The table lists maximum zone-centre phonon frequency without LO shift and lattice parameter a for 8 crystals with the cubic Laves structure. All values were calculated with MACE-MPA-0 in MACE.

```
crystal  max. phonon at Γ, no LO shift (cm⁻¹)   a (Å)
NaBi2                                      81  9.3551
ZrW2                                      188  7.6720
ZrMo2                                     209  7.6055
HfMo2                                     223  7.5486
TiMo2                                     246  7.3705
ZrV2                                      144  7.3559
TaV2                                      241  7.1358
ZrCo2                                     278  6.9334
```

Crystals with a higher maximum zone-centre phonon frequency without LO shift mostly have a smaller lattice parameter a. An exception is ZrMo2. It has a higher maximum zone-centre phonon frequency without LO shift than ZrV2 (209 cm⁻¹ and 144 cm⁻¹), yet a larger lattice parameter a (7.6055 Å and 7.3559 Å). At 278 cm⁻¹, the maximum zone-centre phonon frequency without LO shift of ZrCo2 is the highest here. The maximum zone-centre phonon frequency without LO shift of NaBi2, 81 cm⁻¹, is the lowest.